Transverse speed of sound and effective electron mass of crystals of two elements

We calculated the transverse speed of sound and effective electron mass of 6 crystals of two elements with optB88-vdW, using CP2K. The results are given in the table. The mean atomic mass is not a calculated result. It follows from the formula.

| crystal | structure | transverse speed of sound (km/s) | mean atomic mass (u) | electron mass (mₑ) |
|---|---|---|---|---|
| SiC | zinc blende | 7.838 | 20 | 0.30 |
| MgS | rock salt | 4.823 | 28 | 0.34 |
| SiGe | zinc blende | 3.851 | 50 | 0.26 |
| SnC | zinc blende | 3.698 | 65 | 0.10 |
| TiC | zinc blende | 3.369 | 30 | 0.65 |
| SiSn | zinc blende | 2.964 | 73 | 0.02 |

SiC has the highest transverse speed of sound, at 7.838 km/s, and SiSn the lowest, at 2.964 km/s. The transverse speed of sound tends to fall as the mean atomic mass rises. The tendency does not hold for SiGe and TiC. Although the mean atomic mass of SiGe is higher (50 u against 30 u), its transverse speed of sound is higher (3.851 km/s against 3.369 km/s).